**Calculated density of states near the Fermi level, change in volume per atom and distance to the site's neighbours of tungsten-doped crystals**

We calculated the density of states near the Fermi level, change in volume per atom and distance to the site's neighbours for 8 tungsten-doped crystals using PBEsol in VASP, and the results are gathered in the table.

```
crystal,crystal structure,defect,DOS within 0.4 eV of the Fermi level (states/eV per atom),change in volume (%),mean distance to neighbours (Å)
ZrTiH2,Pmmm,"W-doped, cell of 32 atoms",0.584,-0.8,1.837
RuO2,P4_2/mnm,"W-doped, cell of 24 atoms",0.615,1.7,1.940
LiMoC2,R-3m,"W-doped, cell of 28 atoms",0.369,0.4,2.093
TiTa2MoC2,P3m1,"W-doped, cell of 24 atoms",0.410,-0.1,2.110
HfMoCN,P-6,"W-doped, cell of 36 atoms",0.311,0.0,2.131
ZrMo2,cubic Laves,"W-doped, cell of 24 atoms",0.610,0.1,2.672
Ta,bcc,"W-doped, cell of 32 atoms",1.230,-0.4,2.797
TaNbAl6,P4/mmm,"W-doped, cell of 32 atoms",0.183,-0.7,2.800
```

The change in volume per atom spans a range from -0.8 % for W-doped ZrTiH2 up to 1.7 % for W-doped RuO2, which mark the smallest and largest values in the set. If you sort the entries by distance to the site's neighbours, the change in volume per atom does not follow any clear pattern. Among these crystals, 3 contain tantalum. Their mean change in volume per atom is -0.4 %, while the rest have a mean change in volume per atom of 0.3 %.